### Crystals that contain tellurium: calculated formation energy and volume per atom

Using PBE+D3(BJ) calculations run in GPAW, the formation energy and volume per atom were determined for 12 crystals that contain tellurium. The results are shown below.

| crystal | structure | formation energy (eV/atom) | volume per atom (Å³) |
|---|---|---|---|
| Bi2TeSe2 | C2/m | -0.3442 | 29.910 |
| GaTlTeSe | R3m | -0.2040 | 29.539 |
| Te7Se5 | P1 | 0.0013 | 28.527 |
| Hf3TiTe8 | P2/m | -0.7850 | 27.575 |
| Ta3Bi3Te4Se2 | P3m1 | -0.0584 | 27.263 |
| ZrTeSe | R3m | -0.9921 | 26.799 |
| P2Te3 | Pnma | 0.1441 | 25.543 |
| WTe2 | Pmn2_1 | -0.0937 | 24.529 |
| TiRe2WTe8 | Pm | -0.1836 | 23.955 |
| ReTeSe | Pm | -0.1071 | 22.100 |
| Re2TeSe3 | P3m1 | -0.0173 | 20.249 |
| W2TeS3 | P-6m2 | -0.6893 | 18.872 |

The two ends of the range in volume per atom are marked by Bi2TeSe2, with 29.910 Å³, and by W2TeS3, with 18.872 Å³. Comparing the volume per atom with the formation energy across the table reveals no clear trend. Although the volume per atom of Hf3TiTe8 (27.575 Å³) is close to that of Ta3Bi3Te4Se2 (27.263 Å³), the formation energy is -0.7850 eV/atom for the one and -0.0584 eV/atom for the other. Taking the 3 crystals that contain rhenium as one group, their mean volume per atom comes to 22.101 Å³, against 26.506 Å³ for all other crystals in the table.